This table collects calculated values of interlayer binding energy and band gap for 13 sheets that contain indium. The calculations used PBE+D3(BJ) as implemented in Quantum ESPRESSO 7.5.

<table>
<tr><th>crystal</th><th>form</th><th>binding energy of the two layers (J/m²)</th><th>band gap (eV)</th></tr>
<tr><td>InSe</td><td>turned 180°, Se over a hollow</td><td>0.30</td><td>0.980</td></tr>
<tr><td>GaInSe2</td><td>turned 180°, Se over Se</td><td>0.20</td><td>1.178</td></tr>
<tr><td>GaInO2</td><td>turned 180°, O over In</td><td>0.56</td><td>0.000</td></tr>
<tr><td>In2SeS</td><td>parallel, S over a hollow</td><td>0.30</td><td>1.168</td></tr>
<tr><td>AlInO3</td><td>parallel, O over O</td><td>0.25</td><td>0.000</td></tr>
<tr><td>InPN2</td><td>turned 180°, N over a hollow</td><td>0.36</td><td>0.000</td></tr>
<tr><td>InBiPBr</td><td>turned 180°, Bi over Br</td><td>0.30</td><td>0.000</td></tr>
<tr><td>GaInTeSe</td><td>parallel, Se over Te</td><td>0.19</td><td>1.180</td></tr>
<tr><td>InS</td><td>turned 180°, S over S</td><td>0.18</td><td>1.524</td></tr>
<tr><td>In2TeSe</td><td>turned 180°, Se over In</td><td>0.30</td><td>0.853</td></tr>
<tr><td>GaInSeS</td><td>turned 180°, Se over a hollow</td><td>0.30</td><td>1.105</td></tr>
<tr><td>GaInS2</td><td>turned 180°, S over a hollow</td><td>0.29</td><td>1.430</td></tr>
<tr><td>InTe</td><td>parallel, Te over In</td><td>0.30</td><td>1.017</td></tr>
</table>

- A mean band gap of 1.307 eV holds for the 4 crystals that contain sulfur. The rest have a mean of 0.579 eV.
- On the whole, the crystals with the higher interlayer binding energy are those with the smaller band gap.
- One exception is In2SeS. Its interlayer binding energy of 0.30 J/m² exceeds the 0.25 J/m² of AlInO3, but its band gap (1.168 eV) is larger than that of AlInO3 (0.000 eV).